This exercise uses 8 crystals of space group P3m1 that contain nitrogen. Their lattice parameter a, band gap and density come from calculations with revPBE in GPAW.

```
crystal	a (Å)	band gap (eV)	density (g/cm³)
TaMoN	3.105	0.00	12.3
GaInN2	3.429	0.16	6.2
InBN2	3.096	0.77	5.9
InAlN2	3.354	0.86	5.2
Ga3AlN4	3.241	1.97	5.1
Al2GaInN4	3.279	1.13	4.9
YAl2GaN4	3.325	2.04	4.3
B2PN	2.913	0.57	3.1
```

Sort the crystals by lattice parameter a. The density then rises and falls without a clear trend. Of all the crystals, GaInN2 has the largest lattice parameter a. It is 3.429 Å. At the other end stands B2PN, with 2.913 Å.